**Calculated values of density of states near the Fermi level and work function for films with (110) faces**

Using optB88-vdW in SIESTA 5.4.2, we calculate the density of states near the Fermi level and work function for each of 9 films with (110) faces. The table shows the values. We relax the crystal structures with PBE before these calculations.

| crystal | crystal structure | film | DOS within 0.2 eV of the Fermi level (states/eV per atom) | work function (eV) |
|---|---|---|---|---|
| Fe(110) | bcc | 22.0 Å | 1.0 | 4.70 |
| MnAl2Cu(110) | P4/mmm | 8.0 Å | 0.6 | 4.51 |
| MnFeNi2(110) | Pmmm | 6.3 Å | 0.9 | 4.49 |
| Ni3Sn4(110) | C2/m | 11.6 Å | 0.6 | 4.38 |
| TiTa3(110) | Fm-3m | 4.7 Å | 1.3 | 4.13 |
| Al2CoRh(110) | P4/mmm | 4.2 Å | 1.0 | 4.63 |
| AlNiAg(110) | I4mm | 10.6 Å | 0.5 | 4.63 |
| FeRh(110) | CsCl type | 4.3 Å | 0.8 | 4.74 |
| AlGeAsSe(110) | P4/mmm | 8.2 Å | 0.3 | 4.19 |

TiTa3(110) has the highest density of states near the Fermi level in the table, 1.3 states/eV per atom, and AlGeAsSe(110) has the lowest density of states near the Fermi level, 0.3 states/eV per atom. Sorting by density of states near the Fermi level leaves the work function without a clear pattern. Among the crystals that contain aluminium, 4 in all, the mean density of states near the Fermi level is 0.6 states/eV per atom. For the rest it is 0.9 states/eV per atom.